**Calculated values of volume per atom and density for crystals of space group P3m1**

The table lists the volume per atom and density of 6 crystals of space group P3m1, calculated with PBEsol in VASP. The mean atomic mass is not a calculated result but follows directly from the chemical formula.

```
crystal,volume per atom (Å³),mean atomic mass (u),density (g/cm³)
TaWMo3N5,10.12,72.3,11.9
TiTaNbC3,10.65,59.6,9.3
MgHg2O3,15.33,78.9,8.5
BiAsPI,26.16,110.4,7.0
AlGa3AsN3,13.60,44.1,5.4
Li2ICl,25.66,44.1,2.9
```

Crystals with a higher density tend to have a smaller volume per atom. Compared with AlGa3AsN3, MgHg2O3 has a higher density (8.5 g/cm³ against 5.4 g/cm³) but a larger volume per atom (15.33 Å³ against 13.60 Å³), contrary to the trend. The higher density of MgHg2O3 follows from its heavier atoms: the mean atomic mass is 78.9 u for MgHg2O3 and 44.1 u for AlGa3AsN3. This outweighs its larger volume per atom. The volume per atom is largest for BiAsPI (26.16 Å³) and smallest for TaWMo3N5 (10.12 Å³).